This table gathers the Young's modulus, bulk modulus and mean nearest-neighbour distance of 17 crystals that contain aluminium, all computed at the SevenNet-0 level with SevenNet.

```
crystal            Young's modulus (GPa)  bulk modulus (GPa)  mean nearest-neighbour distance (Å)
Al5In3O12 (P1)                    224.34              176.29                                1.933
YAl4Ga2InO12 (R3)                 170.03              190.82                                1.946
Al2Ga3InN6 (P3m1)                 217.87              175.07                                1.951
AlGa3In2N6 (P3m1)                 185.16              162.32                                1.989
Na2LiAlF6 (Fm-3m)                  77.48               54.19                                2.019
Sc3AlN4 (R-3m)                    275.75              221.43                                2.189
Sc7AlN8 (C2/m)                    268.77              192.17                                2.203
Al2In3BAs6 (Cm)                    60.02               56.82                                2.400
MgAl2S4 (spinel)                   85.08               78.34                                2.430
Al2Co (CdI2 type)                  83.90              173.15                                2.438
AlGa3Sb2P2 (Pmm2)                  54.66               56.25                                2.472
Al2CuPt (P3m1)                     60.90              118.84                                2.502
VMnAlCo (F-43m)                    72.91              170.66                                2.509
Al2Ga2Sb3P (Pm)                    49.68               49.56                                2.532
Al2In3As5 (Imm2)                   57.88               49.93                                2.547
AlCoAu (P3m1)                     114.48              161.06                                2.563
TiAl (P4/mmm)                      68.84              112.16                                2.829
```

The mean nearest-neighbour distance ranges from 1.933 Å for Al5In3O12 to 2.829 Å for TiAl. A higher Young's modulus usually goes along with a smaller mean nearest-neighbour distance, although the pattern is not strict. The tendency does not hold everywhere. For AlCoAu, the Young's modulus is 114.48 GPa, above the 60.02 GPa of Al2In3BAs6, but the mean nearest-neighbour distance of AlCoAu, 2.563 Å, is larger than that of Al2In3BAs6, 2.400 Å.